**Calculated mean nearest-neighbour distance, bulk modulus, shear modulus and elastic constant C13 of crystals of space group P3m1 that contain phosphorus**

Calculations with SevenNet-0 in SevenNet provided the mean nearest-neighbour distance, bulk modulus, shear modulus and elastic constant C13 of 9 crystals of space group P3m1 that contain phosphorus, which are presented in the following table.

```
crystal	mean nearest-neighbour distance (Å)	bulk modulus (GPa)	shear modulus (GPa)	C13 (GPa)
Li3LaSbP	2.717	50.3	22.8	32
Li3LaBiP	2.710	47.6	21.3	32
Li3LaAsP	2.661	58.1	32.1	32
In6AsP5	2.577	55.4	27.7	35
AlGa5As5P	2.456	62.6	28.8	38
AlGa2SbP2	2.411	65.2	24.2	45
Al2AsP	2.405	80.1	35.7	50
Al2GaP3	2.382	79.9	29.6	55
AlBPN	1.777	124.5	41.8	89
```

Among the crystals in the table, Li3LaSbP has the largest mean nearest-neighbour distance, at 2.717 Å, and AlBPN has the smallest mean nearest-neighbour distance, at 1.777 Å. For most pairs of crystals in the table, the one with the higher elastic constant C13 has the smaller mean nearest-neighbour distance. Along the series Li3LaAsP 2.661 Å, Li3LaSbP 2.717 Å, Li3LaBiP 2.710 Å, in which one element moves down a group of the periodic table, the mean nearest-neighbour distance does not change in one direction throughout.